Listed here are 10 crystals that contain bromine with their band gap and effective electron mass. The values come from calculations with rSCAN, run in VASP. Structural relaxation preceded these calculations and was done with PBEsol.

```
crystal             band gap (eV)  electron mass (mₑ)
CsBrF (I4/mmm)               2.96               1.586
K4HBr3 (Pm-3m)               3.90               0.826
Rb2IBrO6 (R3m)               3.45               0.586
K4H3Br (Pm-3m)               3.64               0.548
CsAu2Br3 (Cmcm)              1.69               0.413
K3NaBr2O (I4mm)              1.46               0.407
K2Na2Br2O (I4/mmm)           1.57               0.393
KNa3Br2O (Immm)              1.82               0.360
CsAg2Br3 (Cmcm)              2.63               0.354
AgBi2S3Br (P2_1/m)           0.92               0.301
```

K4HBr3 shows the largest band gap in the table (3.90 eV), while AgBi2S3Br shows the smallest (0.92 eV). Crystals with a larger band gap tend to have a larger effective electron mass as well. Compared with K3NaBr2O, CsAg2Br3 has a larger band gap, 2.63 eV against 1.46 eV. Even so, its effective electron mass of 0.354 mₑ is smaller than that of K3NaBr2O, 0.407 mₑ. Among the 3 crystals that contain sodium, the band gap averages 1.62 eV. The remaining crystals average 2.74 eV.